Notes on band gap, electron affinity and ionisation energy in films that contain antimony

Below are 7 films that contain antimony with their band gap, electron affinity and ionisation energy. All values were calculated in GPAW 26.7.0 at the r2SCAN level.

\begin{tabular}{lrrrrr}
\hline
crystal & crystal structure & film & band gap (eV) & electron affinity (eV) & ionisation energy (eV) \\
\hline
AlGa2Sb3(11-20) & P3m1 & 6.6 Å & 0.276 & 4.7 & 4.9 \\
Al3SbAs2(11-20) & P3m1 & 8.3 Å & 1.246 & 4.1 & 5.4 \\
InSb(10-10) & wurtzite & 15.9 Å & 0.659 & 4.1 & 4.7 \\
Ga2InSb3(010) & Imm2 & 20.2 Å & 0.688 & 4.0 & 4.7 \\
GaSb(10-10) & wurtzite & 7.5 Å & 0.782 & 4.0 & 4.8 \\
AlBSbN(11-20) & P3m1 & 6.8 Å & 0.638 & 3.9 & 4.5 \\
ZrCoSb(110) & half-Heusler & 8.6 Å & 0.169 & 3.9 & 4.1 \\
\hline
\end{tabular}

Most crystals with a larger electron affinity have a higher ionisation energy too, but the trend is not strict. Against the trend, InSb(10-10) has an ionisation energy of 4.7 eV, lower than the 4.8 eV of GaSb(10-10), even though its electron affinity of 4.1 eV is larger than the 4.0 eV of GaSb(10-10). Al3SbAs2(11-20) has the highest ionisation energy, at 5.4 eV. ZrCoSb(110) has the lowest, at 4.1 eV.